This table gives calculated values of the lattice parameter c, Fermi velocity and mean nearest-neighbour distance for 13 crystals of the NiAs type. All calculations were carried out with r2SCAN in VASP 6.6.1.

```
crystal  c (Å)  mean Fermi velocity (×10⁵ m/s)  mean nearest-neighbour distance (Å)
CdRh     4.822                             5.6                                2.605
MoSb     5.238                             3.9                                2.723
NiBi     5.244                             6.4                                2.669
CoBi     5.301                             4.7                                2.659
RuAs     5.566                             4.8                                2.515
PdSb     5.648                             8.0                                2.759
RhBi     5.697                             6.7                                2.778
RhSn     5.736                             8.1                                2.675
PdBi     5.756                             9.1                                2.852
AlSb     6.308                             8.5                                2.863
NbAs     6.972                             3.2                                2.630
ZrS      7.076                             3.9                                2.643
InBi     7.461                             8.4                                3.143
```

There is a general tendency for the Fermi velocity to rise with the mean nearest-neighbour distance: a larger mean nearest-neighbour distance mostly goes with a higher Fermi velocity. The trend does not hold everywhere. Compare MoSb and CdRh, with a mean nearest-neighbour distance of 2.723 Å and 2.605 Å respectively. Although MoSb has the larger mean nearest-neighbour distance, its Fermi velocity of 3.9 ×10⁵ m/s is lower than the 5.6 ×10⁵ m/s found for CdRh.

The largest mean nearest-neighbour distance here is that of InBi, 3.143 Å, and the smallest is found for RuAs, 2.515 Å. The mean nearest-neighbour distance hardly distinguishes CdRh from NbAs, with 2.605 Å against 2.630 Å. The Fermi velocity, by contrast, is 5.6 ×10⁵ m/s for CdRh and 3.2 ×10⁵ m/s for NbAs.